Calculated maximum gap near the Fermi level, distance to the site's neighbours and change in volume per atom of point defects in crystals that contain magnesium

The table below lists the maximum gap near the Fermi level, distance to the site's neighbours and change in volume per atom of 13 point defects in crystals that contain magnesium. All values were calculated with r2SCAN in VASP 6.6.1.

| crystal | crystal structure | defect | max. gap near the Fermi level (eV) | mean distance to neighbours (Å) | change in volume (%) |
|---|---|---|---|---|---|
| MgSn2Se2S | P-3m1 | N-doped, cell of 24 atoms | 0.3 | 2.7912 | −1.343 |
| MgHg3Te4 | I-42m | Sb-doped, cell of 32 atoms | 0.3 | 2.7493 | −0.279 |
| MgPb2SeS2 | Immm | Al-doped, cell of 30 atoms | 0.4 | 2.5719 | −0.897 |
| Y4MgZnS8 | F-43m | 12.5% P | 0.6 | 2.3459 | 0.891 |
| SrMg2Sb2 | P-3m1 | Al-doped, cell of 30 atoms | 1.2 | 2.7935 | −0.506 |
| MgZnSi2As4 | I-4 | 25% Ga | 1.4 | 2.4361 | 1.314 |
| Mg2Cd2Te3S | Pmm2 | In-doped, cell of 32 atoms | 1.4 | 2.9154 | 1.079 |
| Mg2ZnCdS4 | R3m | Br-doped, cell of 32 atoms | 2.2 | 2.7434 | 2.356 |
| Mg3ZnO4 | C2/m | Cu-doped, cell of 32 atoms | 2.3 | 2.1320 | −0.159 |
| Mg3MoN4 | Pmn2_1 | P-doped, cell of 32 atoms | 2.6 | 2.3911 | 4.129 |
| MgMoO4 | P2/c | Ta-doped, cell of 24 atoms | 2.8 | 1.9233 | 1.313 |
| MgO | rock salt | 25% F | 3.7 | 2.1819 | 12.568 |
| Na2MgC2O6 | R-3 | B-doped, cell of 44 atoms | 4.9 | 1.3553 | 0.781 |

The 4 crystals that contain oxygen have a mean maximum gap near the Fermi level of 3.4 eV. For the others, the mean is 1.2 eV. A larger maximum gap near the Fermi level usually goes together with a smaller distance to the site's neighbours in this table. The tendency does not hold for Br-doped Mg2ZnCdS4 and Y4MgZnS8 with 12.5% P. Of the two, Br-doped Mg2ZnCdS4 has the larger maximum gap near the Fermi level, at 2.2 eV compared with 0.6 eV. Its distance to the site's neighbours, however, is larger: 2.7434 Å compared with 2.3459 Å.